# Calculated formation energy and mean nearest-neighbour distance for crystals that contain silver

For 10 crystals that contain silver we calculated the formation energy and mean nearest-neighbour distance with OFR2, using VASP, and the results are collected in the table below. The mean atomic mass listed in the table is taken from the formula rather than from the calculations.

| crystal | formation energy (eV/atom) | mean nearest-neighbour distance (Å) | mean atomic mass (u) |
|---|---|---|---|
| Ag5Pt3 (R-3m) | -0.037 | 2.8042 | 140.6 |
| Ag2HgSiTe4 (I-42m) | -0.097 | 2.6277 | 119.4 |
| CuAgHgSiTe4 (I-4) | -0.109 | 2.6031 | 113.8 |
| In3AgAs2Te2 (P-4m2) | -0.302 | 2.6820 | 107.2 |
| MnAg2Sn (Heusler) | 0.161 | 2.8539 | 97.3 |
| AlCd2AgSe4 (I-42m) | -0.658 | 2.4844 | 84.4 |
| Zr3Al3Ag2Pd (P-62m) | -0.465 | 2.6672 | 75.2 |
| LiTa2AgO6 (R3) | -2.408 | 1.9940 | 57.3 |
| AlGaAg2O4 (P-3m1) | -1.686 | 1.9907 | 47.1 |
| AlAgO2 (P6_3/mmc) | -2.049 | 1.9628 | 41.7 |

The largest mean nearest-neighbour distance in the table belongs to MnAg2Sn, at 2.8539 Å, while AlAgO2 has the smallest, at 1.9628 Å. On the whole, crystals with a higher formation energy also tend to have a larger mean nearest-neighbour distance, although the trend is not without exceptions. Ag2HgSiTe4 and In3AgAs2Te2 run against this tendency. Although the formation energy of Ag2HgSiTe4 is higher, -0.097 eV/atom as against -0.302 eV/atom, its mean nearest-neighbour distance (2.6277 Å) is smaller than that of In3AgAs2Te2 (2.6820 Å). Calculations of this kind leave open whether every crystal here can be made, and some of them exist only on paper.